The following table gathers 8 crystals of three elements, together with their formation energy and volume per atom as calculated at the PBEsol level in VASP 6.6.1.

```
crystal           formation energy (eV/atom)  volume per atom (Å³)
Hg2TeSe (Pmc2_1)                     -0.1580                 31.77
Al6FeMo (C2/m)                       -0.2118                 14.14
MnRuO4 (Pmmm)                        -1.4373                  9.75
Cu6AsP3 (R-3m)                        0.1076                 15.40
GeSnP2 (I-42d)                        0.1332                 21.58
ZrNbC2 (P3m1)                        -0.2271                 13.64
Si5Ge4C (R3m)                         0.2285                 18.98
Ti3NbSi8 (Pmm2)                      -0.6317                 14.08
```

- As for the formation energy, the two ends of the range are marked by Si5Ge4C with 0.2285 eV/atom and by MnRuO4 with -1.4373 eV/atom.
- If you plot the formation energy against the volume per atom, most points follow a rising trend, so a larger volume per atom usually means a higher formation energy.
- Not every pair follows the trend. Compare Hg2TeSe and Si5Ge4C: the volume per atom is 31.77 Å³ for Hg2TeSe and 18.98 Å³ for Si5Ge4C, while the formation energy is -0.1580 eV/atom and 0.2285 eV/atom, so here the formation energy is lower for the crystal whose volume per atom is larger.